Calculated band gap and effective hole mass of crystals of four elements

Using LDA as implemented in GPAW, we computed the band gap and effective hole mass of 11 crystals of four elements. The table below summarizes these values. The crystal structures used here had been relaxed beforehand with a different method, PBE. No calculation is needed for the mean atomic mass, which follows from the formula of each crystal.

```
crystal      structure  band gap (eV)  hole mass (mₑ)  mean atomic mass (u)
LuScTa2O8         Imm2            3.1             2.5                 59.15
GaInB2N4            Pm            1.8             0.7                 32.77
TaPbAsO6          P312            1.3             0.6                 62.12
AlGa2InP4           Cm            1.3             0.2                 50.64
Al5GaAs3P3        P31m            1.2             0.3                 43.53
Na2BiSbO4           C2            1.1             1.0                 55.09
Al2Ga2AsP3          Cm            1.1             0.3                 45.16
Al2Ga4As3P3         Cm            1.0             0.2                 54.21
Al4Sb2AsP         Fmm2            0.8             0.4                 57.17
AlInAsP           Pmm2            0.7             0.1                 61.92
AlGaCu2Te4         I-4            0.4             0.1                 91.77
```

For the 3 crystals that contain oxygen, the mean effective hole mass comes to 1.4 mₑ, against 0.3 mₑ for all others. As a rule, though not without exceptions, a larger effective hole mass goes along with a larger band gap in this set. The trend does not hold for Al4Sb2AsP and AlGa2InP4. Although the effective hole mass of Al4Sb2AsP, 0.4 mₑ, is larger than that of AlGa2InP4, 0.2 mₑ, its band gap is smaller, at 0.8 eV against 1.3 eV. The comparison of Na2BiSbO4 with TaPbAsO6 departs from the tendency as well, since Na2BiSbO4 has the larger effective hole mass, 1.0 mₑ compared with 0.6 mₑ, while its band gap is smaller, at 1.1 eV against 1.3 eV.